Data on Poisson's ratio, transverse speed of sound and density for crystals that contain gold

Calculations with PBEsol in CP2K give the Poisson's ratio, transverse speed of sound and density of 12 crystals that contain gold, collected in the table.

\begin{tabular}{lrrr}
\hline
crystal & Poisson's ratio & transverse speed of sound (km/s) & density (g/cm³) \\
\hline
Ca6AuSiN2 (Fm-3m) & 0.2304 & 3.24 & 3.8 \\
Al2CuAuS4 (I-4) & 0.3657 & 2.34 & 4.8 \\
CaAuSb (half-Heusler) & 0.2855 & 2.04 & 7.8 \\
AuPt (WC type) & 0.3827 & 1.70 & 20.3 \\
CaAuAs (half-Heusler) & 0.3606 & 1.69 & 7.5 \\
AlCd2AuSe4 (I-42m) & 0.3688 & 1.68 & 6.0 \\
In2Au (antifluorite) & 0.3569 & 1.51 & 10.1 \\
Au2Bi (cubic Laves) & 0.3935 & 1.34 & 15.7 \\
Au2Pb (cubic Laves) & 0.3965 & 1.22 & 15.6 \\
AuSn (R-3m) & 0.3991 & 1.14 & 11.3 \\
AuSn (P4/mmm) & 0.4534 & 0.84 & 12.0 \\
AuSn (CsCl type) & 0.4544 & 0.83 & 12.0 \\
\hline
\end{tabular}

A higher transverse speed of sound mostly goes with a lower Poisson's ratio. AuPt departs from this trend: its transverse speed of sound of 1.70 km/s exceeds the 1.51 km/s of In2Au, yet its Poisson's ratio of 0.3827 is higher than the 0.3569 of In2Au. Among these crystals, the transverse speed of sound of Ca6AuSiN2 is highest, at 3.24 km/s. That of AuSn (CsCl type) is lowest, at 0.83 km/s. Averaged over the 3 crystals that contain tin, the transverse speed of sound is 0.94 km/s. The remaining crystals average 1.86 km/s.